What follows is a table of density and product of resistivity and mean free path for 17 crystals that contain vanadium, computed with the unnamed code at the PBEsol level. The column with the mean atomic mass is taken from the formula of each crystal rather than from the calculations.

```
crystal  structure  mean atomic mass (u)  density (g/cm³)  resistivity × mean free path (×10⁻¹⁶ Ω m²)
NbV      CsCl type                  71.9            7.808                                         3.6
V5Ru          Cmmm                  59.3            7.633                                         6.2
VIrRuGe       P4mm                 104.2           12.763                                         7.4
VWCS           R3m                  69.7            9.717                                         7.4
TiVB2       P4/mmm                  30.1            4.830                                         8.5
VMoN2         Pmm2                  43.7            7.945                                         8.6
NbVB          P3m1                  51.6            6.699                                         9.0
HfVB2       P4/mmm                  62.8            8.956                                         9.2
VMoC          P3m1                  53.0            7.700                                         9.5
VWCO           R3m                  65.7           10.668                                         9.9
TaVN          P3m1                  82.0           11.527                                        10.1
TiVGe2      P4/mmm                  61.0            6.342                                        13.2
TaV2CN2       P3m1                  53.8            9.528                                        13.2
TaVSi2       P-6m2                  72.0            6.226                                        14.1
HfV2C3       P-3m1                  52.7            8.883                                        14.5
Ta2VN3         P-6                  75.8           11.997                                        31.0
VB2           R-3m                  24.2            4.911                                        48.7
```

There is no evident connection between the product of resistivity and mean free path and the mean atomic mass of the crystals listed here. Among the crystals listed, the largest product of resistivity and mean free path belongs to VB2 (48.7 ×10⁻¹⁶ Ω m²) and the smallest product of resistivity and mean free path to NbV (3.6 ×10⁻¹⁶ Ω m²).